Data for crystals that contain zinc: maximum zone-centre phonon frequencies without LO shift

The 13 crystals that contain zinc below are listed with their maximum zone-centre phonon frequencies without LO shift, computed by PET-OMat-S in UPET. Unlike the other columns, the mean atomic mass requires no calculation beyond the formula.

```json
[
  {"crystal": "Zn2Pb2TeS3", "structure": "P3m1", "max. phonon at Γ, no LO shift (cm⁻¹)": 266, "mean atomic mass (u)": 96},
  {"crystal": "ZnPbTe2", "structure": "P6_3mc", "max. phonon at Γ, no LO shift (cm⁻¹)": 162, "mean atomic mass (u)": 132},
  {"crystal": "Mg2ZnPd", "structure": "P4/mmm", "max. phonon at Γ, no LO shift (cm⁻¹)": 277, "mean atomic mass (u)": 55},
  {"crystal": "Pr2TiZnO6", "structure": "Fm-3m", "max. phonon at Γ, no LO shift (cm⁻¹)": 805, "mean atomic mass (u)": 49},
  {"crystal": "ZnSnTe2", "structure": "P6_3mc", "max. phonon at Γ, no LO shift (cm⁻¹)": 176, "mean atomic mass (u)": 110},
  {"crystal": "Zn3Cd3P4", "structure": "P-42m", "max. phonon at Γ, no LO shift (cm⁻¹)": 291, "mean atomic mass (u)": 66},
  {"crystal": "Sr2ZnP2", "structure": "Ibam", "max. phonon at Γ, no LO shift (cm⁻¹)": 279, "mean atomic mass (u)": 61},
  {"crystal": "Zn4HgSnS6", "structure": "P-3m1", "max. phonon at Γ, no LO shift (cm⁻¹)": 270, "mean atomic mass (u)": 64},
  {"crystal": "ZnTlAsSe", "structure": "R3m", "max. phonon at Γ, no LO shift (cm⁻¹)": 206, "mean atomic mass (u)": 106},
  {"crystal": "Li2MgZnH6", "structure": "Fm-3m", "max. phonon at Γ, no LO shift (cm⁻¹)": 1693, "mean atomic mass (u)": 11},
  {"crystal": "Zn3Hg3P4", "structure": "P-43m", "max. phonon at Γ, no LO shift (cm⁻¹)": 239, "mean atomic mass (u)": 92},
  {"crystal": "ErYZnCd", "structure": "F-43m", "max. phonon at Γ, no LO shift (cm⁻¹)": 132, "mean atomic mass (u)": 108},
  {"crystal": "ZnHF", "structure": "half-Heusler", "max. phonon at Γ, no LO shift (cm⁻¹)": 643, "mean atomic mass (u)": 28}
]
```

Of the crystals listed, Li2MgZnH6 has the highest maximum zone-centre phonon frequency without LO shift (1693 cm⁻¹) and ErYZnCd the lowest (132 cm⁻¹). Crystals with a higher mean atomic mass tend to have a lower maximum zone-centre phonon frequency without LO shift. A deviation: Zn3Cd3P4 has mean atomic mass 66 u and maximum zone-centre phonon frequency without LO shift 291 cm⁻¹, while Mg2ZnPd has mean atomic mass 55 u and maximum zone-centre phonon frequency without LO shift 277 cm⁻¹. Although the mean atomic mass of Zn3Cd3P4 is higher, its maximum zone-centre phonon frequency without LO shift is higher.